## Calculated maximum atomic spin moment and gap between filled and empty levels of point defects in crystals that contain yttrium

The following table holds the maximum atomic spin moment and gap between filled and empty levels of 13 point defects in crystals that contain yttrium. The values come from calculations in the unnamed code with r2SCAN. The structures used here come from a prior relaxation with PBE.

```
crystal	crystal structure	defect	max. spin moment of an atom (μB)	gap between filled and empty levels (eV)
Y2O3	C2/m	Y vacancy (site 2 of 3), cell of 29 atoms	0.732	0.000
YNiO3	Pnma	Y vacancy, cell of 39 atoms	0.794	0.000
YAlGaN3	Cm	Zn-doped, cell of 36 atoms	0.269	0.000
LaYTa2O8	C2	Zr-doped, cell of 48 atoms	0.344	0.217
YGaIn2O6	R3	In vacancy (site 1 of 2), cell of 39 atoms	0.559	0.303
La2Lu2Y2O9	P3m1	Cu interstitial, cell of 46 atoms	0.053	0.330
YSc2In2N5	Immm	4% Si	0.239	0.421
Y2AlGa2InN6	P1	N vacancy (site 4 of 6), cell of 35 atoms	0.084	0.445
Y2Al2GaInN6	P1	N vacancy (site 1 of 6), cell of 35 atoms	0.065	0.533
YSc2Al3N6	Cm	Al vacancy (6-fold site), cell of 23 atoms	0.254	0.551
LaYAl2O6	R32	Sn-doped, cell of 40 atoms	0.139	0.670
YTaO4	P2/c	Cl-doped, cell of 24 atoms	0.211	0.838
Y2P3H6F3	P321	H vacancy, cell of 41 atoms	0.084	1.319
```

Across the table, the gap between filled and empty levels mostly decreases as the maximum atomic spin moment increases. Compared with the Cu interstitial in La2Lu2Y2O9, Cl-doped YTaO4 has a larger maximum atomic spin moment (0.211 μB against 0.053 μB) but a gap between filled and empty levels that is larger (0.838 eV against 0.330 eV). This pair runs against the tendency.